The table lists the change in volume per atom and distance to the site's neighbours of 9 point defects in crystals that contain oxygen. The values were calculated with PBEsol in VASP.

| crystal | crystal structure | defect | change in volume (%) | mean distance to neighbours (Å) |
|---|---|---|---|---|
| ZnAg2SnO4 | P-3m1 | 25% Mg | 1.03 | 1.9628 |
| LiTa2AgO6 | R3 | Ti-doped, cell of 40 atoms | −1.02 | 1.9852 |
| LiGaO2 | Pna2_1 | Zn-doped, cell of 32 atoms | 2.30 | 1.9991 |
| NbVMoO8 | Cm | 12.5% F | 1.38 | 2.0951 |
| Mg4Zn3O7 | R-3m | 11.1% In | 2.97 | 2.2116 |
| MgZn2Cd3O6 | P3m1 | Al-doped, cell of 36 atoms | −0.80 | 1.8211 |
| ScAlO3 | R3c | 25% Pb | 11.36 | 2.3223 |
| AlFe2BiO6 | R3 | Sn-doped, cell of 40 atoms | −1.18 | 2.1282 |
| MgO | rock salt | 12.5% Ga | 4.08 | 2.1807 |

The table shows a tendency. The larger the distance to the site's neighbours, the larger the change in volume per atom, in most cases. Sn-doped AlFe2BiO6 and ZnAg2SnO4 with 25% Mg are an exception. Sn-doped AlFe2BiO6 has the larger distance to the site's neighbours (2.1282 Å against 1.9628 Å). Yet its change in volume per atom is smaller, at −1.18 % against 1.03 %.